## Comparing median optical transition energy and minimum optical phonon frequency across crystals that contain oxygen

Each row of the table is one of 7 crystals that contain oxygen. The columns hold median optical transition energy and minimum optical phonon frequency, and these were computed in VASP 6.6.1 with r2SCAN.

| crystal | structure | median optical transition energy (eV) | min. optical phonon at Γ (cm⁻¹) |
|---|---|---|---|
| TiGeO3 | cubic perovskite | 5.0 | −241.87 |
| WO3 | P4/ncc | 5.1 | −110.97 |
| SiSn6O8 | F-43m | 5.3 | −83.44 |
| SiPb6O8 | F-43m | 5.8 | −25.89 |
| KNbO3 | R3m | 6.1 | 187.04 |
| CaTiO3 | cubic perovskite | 6.4 | −106.50 |
| SiO2 | P3_221 | 14.3 | 132.52 |

The median optical transition energy is highest for SiO2 (14.3 eV) and lowest for TiGeO3 (5.0 eV). Most crystals with a higher median optical transition energy also have a higher minimum optical phonon frequency. This is a tendency, not a strict rule. CaTiO3 and SiPb6O8 go against this tendency. CaTiO3 has the higher median optical transition energy of the two (6.4 eV and 5.8 eV), but its minimum optical phonon frequency of −106.50 cm⁻¹ is lower than that of SiPb6O8, which is −25.89 cm⁻¹.

Some frequencies in the table are negative. By convention, these are imaginary frequencies, and they show that the structure is not stable in the form given here.